Calculated volume per atom and density of crystals of space group Fmmm

The calculations covered 14 crystals of space group Fmmm. They were done in the unnamed plane-wave code with PBEsol. The table records the volume per atom and density for each.

\begin{tabular}{lrr}
\hline
crystal & volume per atom (Å³) & density (g/cm³) \\
\hline
Na & 36.3 & 1.1 \\
Rb & 88.3 & 1.6 \\
Be & 8.8 & 1.7 \\
B & 6.7 & 2.7 \\
Ti & 17.9 & 4.4 \\
Te & 33.9 & 6.2 \\
Zn & 14.4 & 7.5 \\
Nb & 18.3 & 8.4 \\
Ni & 10.8 & 9.0 \\
Pb & 32.0 & 10.8 \\
Hg & 24.0 & 13.9 \\
W & 16.5 & 18.5 \\
Re & 15.6 & 19.8 \\
Ir & 15.5 & 20.5 \\
\hline
\end{tabular}

Knowing the density did not help to predict the volume per atom here. The two were not clearly related. Density was found as mass per atom over volume per atom. The mass was in u and the volume in Å³. The factor 1.6605 turned this into g/cm³. The volume per atom ranged from 6.7 Å³ for B to 88.3 Å³ for Rb.